### Crystals of space group Cm that contain carbon compared by minimum optical phonon frequency and shear modulus

The following table gives calculated minimum optical phonon frequency and shear modulus for 11 crystals of space group Cm that contain carbon. The calculations used PET-OMAD-S and were carried out in UPET. Do not count the mean atomic mass among the computed results. It is fixed by the formula.

| crystal | min. optical phonon at Γ (cm⁻¹) | mean atomic mass (u) | shear modulus (GPa) |
|---|---|---|---|
| ZrSi2Ge2C | 86 | 50.8 | 26.26 |
| Nb3V3CN5 | 181 | 42.8 | 170.91 |
| Si4Ge5Sn2C | 38 | 60.4 | 41.00 |
| Zr2Hf3C2N3 | 121 | 78.4 | 158.01 |
| TaNbCN | 188 | 75.0 | 165.35 |
| Ge7Sn3C2 | 35 | 74.0 | 34.70 |
| Si3GeSnC3 | 114 | 39.0 | 89.86 |
| SiSnC | 79 | 52.9 | 36.16 |
| Ta2NbMoC4 | 100 | 74.8 | 156.94 |
| HfTa2Nb2C5 | 110 | 78.6 | 151.45 |
| Si9C | 118 | 26.5 | 59.49 |

The shear modulus spans a range from 26.26 GPa for ZrSi2Ge2C up to 170.91 GPa for Nb3V3CN5. The table shows a positive tendency between minimum optical phonon frequency and shear modulus. A higher minimum optical phonon frequency mostly comes with a higher shear modulus. A counterexample: Si9C (minimum optical phonon frequency 118 cm⁻¹, shear modulus 59.49 GPa) and Ta2NbMoC4 (minimum optical phonon frequency 100 cm⁻¹, shear modulus 156.94 GPa). The minimum optical phonon frequency of Si9C is higher, yet its shear modulus is lower. Group the rows into the 4 crystals that contain niobium and the rest. The first group has a mean shear modulus of 161.16 GPa, the second a mean of 63.64 GPa.